# Calculated formation energy and mean nearest-neighbour distance of crystals that contain cobalt

Calculated values of formation energy and mean nearest-neighbour distance are reported here for 11 crystals that contain cobalt. They were obtained with SIESTA at the optB88-vdW level. We note that the mean atomic mass follows from the composition and was not computed.

| crystal | mean atomic mass (u) | formation energy (eV/atom) | mean nearest-neighbour distance (Å) |
|---|---|---|---|
| Al2CoNi (Cm) | 42.90 | -0.5188 | 2.466 |
| Co4NiSi10 (C2/m) | 38.35 | -0.3656 | 2.329 |
| VCoSi2 (Pmmm) | 41.51 | -0.2185 | 2.491 |
| Ti2Co (antifluorite) | 51.56 | -0.1077 | 2.502 |
| Fe3Co3Pt2 (Pmmm) | 91.81 | -0.0968 | 2.580 |
| CoNiPt2 (Cm) | 126.95 | -0.0554 | 2.583 |
| Ca2CoAg (P4/mmm) | 61.74 | -0.0163 | 2.995 |
| CoNi2Sn (Heusler) | 73.76 | 0.0800 | 2.589 |
| Co2NiCu (P4/mmm) | 60.03 | 0.1205 | 2.463 |
| CoCuAg (P3m1) | 76.78 | 0.3029 | 2.572 |
| InCoCu (P3m1) | 79.10 | 0.4643 | 2.578 |

In most cases, a crystal whose mean nearest-neighbour distance is larger also has a mean atomic mass that is higher. The trend does not hold for Ca2CoAg and Fe3Co3Pt2. The mean nearest-neighbour distance is larger for Ca2CoAg (2.995 Å) than for Fe3Co3Pt2 (2.580 Å), but the mean atomic mass of Ca2CoAg, 61.74 u, is lower than the 91.81 u of Fe3Co3Pt2.